### Project table of crystals that contain tin with band gaps

Below are calculated band gaps for 12 crystals that contain tin. The method throughout is HSE06@PBE, and the code is GPAW. The crystal structures were relaxed beforehand with PBE, not with the method used for these values. We list the mean atomic mass for reference only, since it comes from the formula and not from the calculations.

| crystal | structure | band gap (eV) | mean atomic mass (u) |
|---|---|---|---|
| Mg4SiSnO8 | F-43m | 4.763 | 26.57 |
| CaSnB2O6 | R-3 | 5.541 | 27.64 |
| ZrSi2SnO8 | Immm | 4.016 | 32.84 |
| MgSnO3 | R-3 | 4.146 | 38.20 |
| Ge2SnN4 | Cc | 1.826 | 45.71 |
| SnO2 | P6_322 | 3.575 | 50.24 |
| ZnCdSn2O6 | R3 | 2.686 | 51.12 |
| MgSn5O6 | Cm | 1.739 | 59.49 |
| SrSn2PbO6 | Fm-3m | 2.755 | 62.82 |
| SrSn2PbO6 | Pmm2 | 2.561 | 62.82 |
| Ge3Sn2Te5 | C2/m | 0.426 | 109.33 |
| CsRbSn2I6 | P4/mmm | 0.777 | 121.72 |

Where the mean atomic mass is higher, the band gap is usually smaller. An exception to watch for is SrSn2PbO6 (Fm-3m). Its mean atomic mass of 62.82 u is above the 45.71 u of Ge2SnN4, and still its band gap (2.755 eV) is larger than that of Ge2SnN4 (1.826 eV).

Keep in mind that these calculations say nothing about whether every one of these crystals can actually be made. Some exist only on paper.